This table gives the density of states near the Fermi level and net spin moment per atom for 15 crystals that contain nickel. The values come from calculations with optB86b-vdW, done in VASP. All structures had first been relaxed with PBE. Unlike the other columns, the mean atomic mass comes from the formula alone.

| crystal | structure | DOS within 0.2 eV of the Fermi level (states/eV per atom) | net moment per atom (μB) | mean atomic mass (u) |
|---|---|---|---|---|
| Al2CoNi | P4/mmm | 0.493 | 0.133 | 43 |
| MnInNi2 | Heusler | 0.690 | 1.049 | 72 |
| CoNi3B2 | Fmm2 | 0.745 | 0.124 | 43 |
| FeCoNi2 | Pmm2 | 0.761 | 1.378 | 58 |
| NiCu | R-3m | 0.879 | 0.063 | 61 |
| FeNi2Pt | Pmm2 | 0.885 | 1.180 | 92 |
| FeNiPdPt | Pmmm | 0.922 | 1.161 | 104 |
| FeNi2Rh | Pmm2 | 0.959 | 1.177 | 69 |
| VFeNiGe | F-43m | 1.132 | 0.288 | 60 |
| MnNi2Pt | C2/m | 1.186 | 1.267 | 92 |
| MnCoNi6 | P4/mmm | 1.198 | 1.103 | 58 |
| FeNi2Pt | C2/m | 1.308 | 1.103 | 92 |
| CoNi2Pt | C2/m | 1.311 | 0.849 | 93 |
| Co4NiRh2 | Imm2 | 1.384 | 1.106 | 71 |
| Ni2CuIr | Pmmm | 1.476 | 0.070 | 93 |

Knowing the mean atomic mass of a crystal here says little about its net spin moment per atom. The mean net spin moment per atom is 1.112 μB for the 5 crystals that contain platinum. It is 0.649 μB for the remaining crystals.

The net spin moment per atom ranges from 0.063 μB for NiCu to 1.378 μB for FeCoNi2. FeNi2Pt (C2/m) and Ni2CuIr have nearly the same mean atomic mass, 92 u and 93 u. Their net spin moment per atom differs clearly, 1.103 μB against 0.070 μB.